The volume per atom and Fermi velocity of crystals of two elements from calculation

Collected below are the volume per atom and Fermi velocity of 11 crystals of two elements, obtained from HSEsol calculations carried out with the unnamed plane-wave code.

```
crystal   structure  volume per atom (Å³)  mean Fermi velocity (×10⁵ m/s)
V2Ga         I4/mmm                13.269                             4.7
V2Al         I4/mmm                13.600                             4.6
Al3Pt    Cu3Au type                14.669                             7.9
Nb2Ru        I4/mmm                15.998                             5.6
Cr2Al        I4/mmm                11.937                             5.0
V2Sn         I4/mmm                15.035                             4.9
V2In         I4/mmm                15.284                             5.5
CoMo           Pmma                12.136                             5.5
Ta2C           R-3m                13.627                             4.3
Hf2C      CdI2 type                16.206                             4.4
Zr2N      CdI2 type                16.005                             3.3
```

The volume per atom gives little indication of the Fermi velocity here. A mean Fermi velocity of 5.8 ×10⁵ m/s holds for the 3 crystals that contain aluminium, and one of 4.8 ×10⁵ m/s for all other entries.